Table of band gap, volume per atom and formation energy for crystals of space group Pmn2_1

This entry covers 6 crystals of space group Pmn2_1. Their band gap, volume per atom and formation energy were calculated with rev-vdW-DF2, using VASP.

```
crystal	band gap (eV)	volume per atom (Å³)	formation energy (eV/atom)
WSnTe4	0.00	29.50	0.01
ReSnTe2S2	0.00	24.62	-0.15
WSnS4	0.00	21.51	-0.53
MoTeO6	0.00	12.19	-1.36
TaCrSe4	0.00	21.75	-0.63
WSnSe4	0.00	24.56	-0.28
```

The formation energy ranges from -1.36 eV/atom for MoTeO6 to 0.01 eV/atom for WSnTe4. The volume per atom and the formation energy tend to rise together. Some crystals do not follow this. Compare TaCrSe4 with WSnS4. The volume per atom of TaCrSe4 is larger, at 21.75 Å³ versus 21.51 Å³. Its formation energy, at -0.63 eV/atom versus -0.53 eV/atom, is lower all the same.